## Results for point defects in crystals that contain lead: outward shift of the neighbours and maximum shift of a host atom

For each of 13 point defects in crystals that contain lead, the table gives outward shift of the neighbours and maximum shift of a host atom. Values are results of PBEsol calculations carried out with the unnamed code.

\begin{tabular}{lrrrr}
\hline
crystal & crystal structure & defect & mean outward shift of neighbours (Å) & max. shift of a host atom (Å) \\
\hline
Pb7TeSeS5 & R3m & Se-on-S antisite (site 3 of 5), cell of 42 atoms & 0.06 & 0.062 \\
Pb4Se3S & Pmmm & Se-on-Pb antisite (site 3 of 3), cell of 32 atoms & -0.07 & 0.071 \\
Sn3PbSe4 & Pm-3m & Se-on-Pb antisite, cell of 32 atoms & -0.07 & 0.073 \\
TaFePb2O6 & Fm-3m & Fe-on-Ta antisite, cell of 40 atoms & -0.06 & 0.113 \\
LaPb3 & P4/mmm & La vacancy, +1\% biaxial strain in the (001) plane, cell of 31 atoms & -0.11 & 0.114 \\
Sn3PbTe4 & Cmmm & Te-on-Sn antisite (site 1 of 2), cell of 32 atoms & 0.03 & 0.196 \\
Ge7Pb & Pmm2 & Pb-on-Ge antisite (site 4 of 5), cell of 32 atoms & 0.18 & 0.197 \\
SnPb3Se4 & Pmn2\_1 & Se vacancy (site 3 of 3), cell of 31 atoms & -0.07 & 0.382 \\
Pb3SeS2 & C2/m & Se-on-Pb antisite (next to 5 S and 1 Se), cell of 36 atoms & 0.03 & 0.404 \\
MgPbTeSe & R3m & Te-on-Pb antisite, cell of 28 atoms & 0.03 & 0.426 \\
CdPbAs2 & I-42d & Cd vacancy, cell of 31 atoms & -0.48 & 0.495 \\
TaPbS2 & P6\_3/mmc & S vacancy, cell of 31 atoms & -0.09 & 1.490 \\
MgZr2PbS6 & Pmm2 & Zr vacancy, cell of 29 atoms & -0.02 & 1.827 \\
\hline
\end{tabular}

The maximum shift of a host atom and the outward shift of the neighbours show no consistent trend with respect to each other here. The Zr vacancy in MgZr2PbS6 has the largest maximum shift of a host atom in this set (1.827 Å). The smallest value is that of the Se-on-S antisite in Pb7TeSeS5 (0.062 Å).